### Table of ionisation energy and electron affinity, single layers that contain tellurium

Calculations with optB88-vdW in CP2K 2026.2 gave ionisation energy and electron affinity for 11 single layers that contain tellurium. The results are listed below.

```
crystal,ionisation energy (eV),electron affinity (eV)
Sb2Te3,4.372,3.65
SbAsTe2Se,5.157,4.43
InTe,5.606,4.23
PbBi2Te4,5.669,4.58
GaTe,5.448,4.06
BiSbTe2Se,5.448,4.66
BiSb3Te6,5.314,4.52
MoTe2,4.346,3.39
WMoTe4,4.899,3.90
PdTe2,5.268,4.06
Bi5SbTe9,5.524,4.63
```

The electron affinity is largest for BiSbTe2Se (4.66 eV) and smallest for MoTe2 (3.39 eV). Sorted by ionisation energy, the crystals show a mostly rising electron affinity. A crystal with a higher ionisation energy usually has a larger electron affinity. InTe does not follow this. Its ionisation energy is higher than that of BiSbTe2Se, 5.606 eV against 5.448 eV. Yet its electron affinity is smaller: 4.23 eV against 4.66 eV.